Density and volume per atom of crystals that contain tungsten

Calculated values of density and volume per atom are given for 11 crystals that contain tungsten. All calculations were carried out in VASP at the PBE level.

| crystal | density (g/cm³) | volume per atom (Å³) |
|---|---|---|
| ReW (Pmma) | 19.7 | 15.6 |
| W2C (CdI2 type) | 16.6 | 12.7 |
| InW2 (I4/mmm) | 15.0 | 17.8 |
| W2Ge (P6/mmm) | 14.6 | 16.8 |
| ZnW2 (cubic Laves) | 13.7 | 17.5 |
| W3SiGe (P4/mmm) | 12.7 | 17.0 |
| Mg2AuW (P-6m2) | 10.1 | 17.6 |
| Nb2W (P4_2/mnm) | 9.3 | 22.0 |
| WSe2 (P4/mmm) | 8.2 | 23.2 |
| WTe4 (F-43m) | 7.0 | 33.1 |
| WTe4 (R-3m) | 6.5 | 35.6 |

In general, a larger volume per atom goes with a lower density in this table, although the relation does not hold for every pair. An exception to this tendency is InW2: its volume per atom is larger than that of W3SiGe (17.8 Å³ against 17.0 Å³), yet its density is higher (15.0 g/cm³ against 12.7 g/cm³). That InW2 is denser than W3SiGe while taking up more volume per atom is accounted for by the average mass of its atoms, 161 u compared with 130 u.